Maximum shift of a host atom and maximum gap near the Fermi level of copper interstitials

For 14 copper interstitials I calculated the maximum shift of a host atom and maximum gap near the Fermi level with PBEsol, using VASP, and collected the results below.

\begin{tabular}{lrrrr}
\hline
crystal & crystal structure & defect & max. shift of a host atom (Å) & max. gap near the Fermi level (eV) \\
\hline
InAlN2 & P3m1 & Cu interstitial, cell of 37 atoms & 0.155 & 0.221 \\
GaInCu2O4 & P2/m & Cu interstitial, cell of 33 atoms & 0.469 & 0.302 \\
Ga2InN3 & I-4m2 & Cu interstitial, +2\% biaxial strain in the (001) plane, cell of 31 atoms & 0.136 & 0.304 \\
In2Se3 & P6\_1 & Cu interstitial, cell of 31 atoms & 0.673 & 0.383 \\
NaSbTe2 & R-3m & Cu interstitial, cell of 29 atoms & 0.294 & 0.619 \\
SiGeO4 & I-4 & Cu interstitial, −2\% biaxial strain in the (001) plane, cell of 31 atoms & 0.154 & 0.938 \\
Al2Ga3InN6 & Pm & Cu interstitial, cell of 25 atoms & 0.168 & 1.215 \\
Zn4SiGeO8 & I-4 & Cu interstitial, cell of 29 atoms & 1.196 & 1.253 \\
LiNbO3 & R-3 & Cu interstitial, cell of 41 atoms & 0.361 & 1.363 \\
SiO2 & P3\_121 & Cu interstitial, cell of 28 atoms & 0.642 & 1.605 \\
Ba2BrClF2 & P4mm & Cu interstitial, cell of 25 atoms & 0.165 & 2.407 \\
Al2GaN3 & Cm & Cu interstitial, cell of 25 atoms & 0.147 & 2.476 \\
Ta2O5 & Pbam & Cu interstitial, cell of 29 atoms & 0.111 & 2.565 \\
Zr3HfO8 & P-42m & Cu interstitial, cell of 25 atoms & 0.182 & 2.762 \\
\hline
\end{tabular}

Maximum gap near the Fermi level and maximum shift of a host atom show no clear connection in this set of crystals. Averaged over the 3 crystals that contain silicon, the maximum shift of a host atom is 0.664 Å. For the rest it is 0.260 Å. Of all the crystals here, the Cu interstitial in Ta2O5 has the smallest maximum shift of a host atom, 0.111 Å, and the Cu interstitial in Zn4SiGeO8 the largest, 1.196 Å. The Cu interstitial in Al2Ga3InN6 and the Cu interstitial in Ba2BrClF2 have nearly the same maximum shift of a host atom (0.168 Å and 0.165 Å) but clearly different values of maximum gap near the Fermi level: 1.215 eV and 2.407 eV.